**Table of work function and density of states near the Fermi level for films that contain germanium**

For 13 films that contain germanium, the work function and density of states near the Fermi level were calculated with PW91 using SIESTA. The results are collected in the following table. The geometries were not optimized with the present method. They had been relaxed with PBE in advance.

| crystal | crystal structure | film | work function (eV) | DOS within 0.2 eV of the Fermi level (states/eV per atom) |
|---|---|---|---|---|
| Si2Ge3C3(11-20) | P3m1 | 8.2 Å | 4.58 | 0.25 |
| SiGe4C3(11-20) | P3m1 | 8.4 Å | 4.49 | 0.28 |
| NiPdGe2(100) | Pmn2_1 | 7.1 Å | 4.39 | 0.47 |
| RhGe(001) | Pnma | 13.0 Å | 4.35 | 0.48 |
| Si2GeC(11-20) | R3m | 5.3 Å | 4.90 | 0.49 |
| WMoSi3Ge(110) | P4mm | 9.2 Å | 4.19 | 0.51 |
| ZrPtGe2(100) | Pmn2_1 | 4.1 Å | 4.35 | 0.51 |
| WSiGe(010) | Cmcm | 8.1 Å | 4.33 | 0.59 |
| W3Si4Ge2(001) | – | 12 Å, Ge at the surface | 4.43 | 0.64 |
| Ni2SiGe(010) | P2_1/m | 3.4 Å | 4.50 | 0.64 |
| GePb2(100) | I-4m2 | 4.7 Å | 3.75 | 0.67 |
| Zr2SiGe(010) | P2_1/m | 3.9 Å | 3.65 | 0.70 |
| TiSiGe(001) | C2/c | 8.7 Å | 3.63 | 0.78 |

Crystals with a larger work function tend to have a lower density of states near the Fermi level, although the relation is not strict. Against this tendency, Ni2SiGe(010) has a larger work function than RhGe(001) (4.50 eV and 4.35 eV) but a higher density of states near the Fermi level (0.64 states/eV per atom and 0.48 states/eV per atom). The crystals SiGe4C3(11-20) and Ni2SiGe(010) have nearly the same work function (4.49 eV and 4.50 eV) but clearly different values of density of states near the Fermi level (0.28 states/eV per atom and 0.64 states/eV per atom).